Using the unnamed code and PBEsol, we calculated the Fermi velocity, minimum optical phonon frequency, volume per atom and density of states near the Fermi level of 18 crystals that contain silver, and the table that follows lists them for each crystal.

| crystal | mean Fermi velocity (×10⁵ m/s) | min. optical phonon at Γ (cm⁻¹) | volume per atom (Å³) | DOS within 0.2 eV of the Fermi level (states/eV per atom) |
|---|---|---|---|---|
| AgRu3 (Cu3Au type) | 3.459 | 94.96 | 14.119 | 1.46 |
| AgRh3 (P4/mmm) | 4.011 | 105.06 | 14.279 | 1.01 |
| AgPt (P4/nmm) | 4.057 | 81.35 | 15.702 | 0.87 |
| AlCoAg (I4mm) | 4.245 | 138.99 | 13.396 | 0.48 |
| HfAg (P4/nmm) | 4.985 | 120.70 | 18.832 | 0.52 |
| AgMo3 (Cmmm) | 5.898 | 23.31 | 15.637 | 0.66 |
| AgMo (P4/mmm) | 5.934 | 126.20 | 15.713 | 0.68 |
| Cu2AgPt (P4mm) | 8.007 | 100.82 | 13.564 | 0.35 |
| Al2CuAg (P-6m2) | 8.489 | 73.08 | 14.748 | 0.25 |
| AlCuAg2 (P3m1) | 8.578 | 60.24 | 15.079 | 0.28 |
| AgAu2Pd (F-43m) | 9.312 | 109.39 | 16.319 | 0.30 |
| Mg2AgPd (P4/mmm) | 9.519 | 101.48 | 16.626 | 0.34 |
| In2CuAg (Pmm2) | 9.657 | 35.62 | 18.646 | 0.30 |
| CuAg (Pmmn) | 9.675 | 74.20 | 14.188 | 0.30 |
| AgAu2Sn (P4/mmm) | 10.121 | 59.88 | 18.700 | 0.28 |
| In2CuAg (Pmmm) | 10.353 | 63.38 | 18.341 | 0.31 |
| AlCu2Ag (Heusler) | 12.488 | 147.79 | 13.480 | 0.26 |
| In2Ag (antifluorite) | 12.557 | 106.77 | 23.593 | 0.36 |

Of all the crystals here, AgRu3 has the highest density of states near the Fermi level (1.46 states/eV per atom), while Al2CuAg has the lowest (0.25 states/eV per atom). On the whole, the Fermi velocity falls as the density of states near the Fermi level rises: where the density of states near the Fermi level is higher, the Fermi velocity is usually lower.

You can see an exception in In2Ag and Al2CuAg: In2Ag has the higher density of states near the Fermi level of the two, 0.36 states/eV per atom compared with 0.25 states/eV per atom, and still its Fermi velocity (12.557 ×10⁵ m/s) is higher than that of Al2CuAg (8.489 ×10⁵ m/s). You will find one more exception when you look at In2CuAg (Pmmm) and AlCuAg2: the density of states near the Fermi level of In2CuAg (Pmmm) is higher, 0.31 states/eV per atom against 0.28 states/eV per atom, while its Fermi velocity is still higher, 10.353 ×10⁵ m/s compared with 8.578 ×10⁵ m/s. Averaged over the 7 crystals that contain copper, the density of states near the Fermi level comes to 0.29 states/eV per atom, compared with 0.63 states/eV per atom for the rest of the table.